Computed density, lattice parameter a and band gap of selected crystals of space group P-43m that contain selenium

The density, lattice parameter a and band gap in this table were calculated for 12 crystals of space group P-43m that contain selenium with LDA. The calculations were run in VASP.

```
crystal   density (g/cm³)   a (Å)  band gap (eV)
ZnHg3Se4             7.73  5.9558            0.0
Hg4Te3Se             8.14  6.3643            0.0
ZnBe3Se4             4.77  5.2198            2.5
Zn3BeSe4             5.32  5.4576            1.9
Zr3HfSe8             6.60  6.4839            0.4
ZnCd3Se4             5.78  5.9109            0.6
Zn4Se3S              5.27  5.5094            1.4
Cd4Te3Se             5.98  6.3238            0.5
Zn4SeS3              4.68  5.3728            1.8
CdHg3Se4             7.64  6.0710            0.0
Zn4Te3Se             5.84  5.9012            1.0
Hg4SeS3              7.91  5.8980            0.0
```

- Taken as a whole, the table shows a tendency for the band gap to be smaller in crystals whose density is higher.
- ZnBe3Se4 goes against this trend. Its density is higher than that of Zn4SeS3, 4.77 g/cm³ against 4.68 g/cm³. Yet its band gap is larger, 2.5 eV against 1.8 eV.
- Moving one element down its group gives the series Zn4Te3Se 1.0 eV, Cd4Te3Se 0.5 eV, Hg4Te3Se 0.0 eV, and along it the band gap drops with each step.
- For the 4 crystals in the table that contain mercury, the mean band gap comes to 0.0 eV. The remaining crystals have a mean of 1.3 eV.